For 8 point defects in crystals that contain nitrogen, the maximum atomic spin moment and gap between filled and empty levels given below were obtained from PBE+D3(BJ) calculations carried out in GPAW. Prior to these calculations, all structures were relaxed with PBEsol.

```
crystal    crystal structure                                                                 defect  max. spin moment of an atom (μB)  gap between filled and empty levels (eV)
Si2GeN4                   Pm                                              C-doped, cell of 28 atoms                               0.2                                      0.46
Al3GaB2N6               P31m                                            B vacancy, cell of 35 atoms                               0.2                                      0.43
GaAlN2                  P3m1                                           Al vacancy, cell of 35 atoms                               0.2                                      0.25
BN                    Cmc2_1  Si-doped, +1.6% biaxial strain in the (11-20) plane, cell of 32 atoms                               0.2                                      0.08
GaN                 wurtzite                                       N interstitial, cell of 37 atoms                               0.2                                      0.00
Li4NF                 I4_1/a                                       F interstitial, cell of 25 atoms                               0.1                                      0.00
Si3N4                  I-43d                                            N vacancy, cell of 27 atoms                               0.1                                      0.00
AlN                 wurtzite                                            N vacancy, cell of 35 atoms                               0.1                                      0.00
```

A larger maximum atomic spin moment is, for most entries, accompanied by a larger gap between filled and empty levels.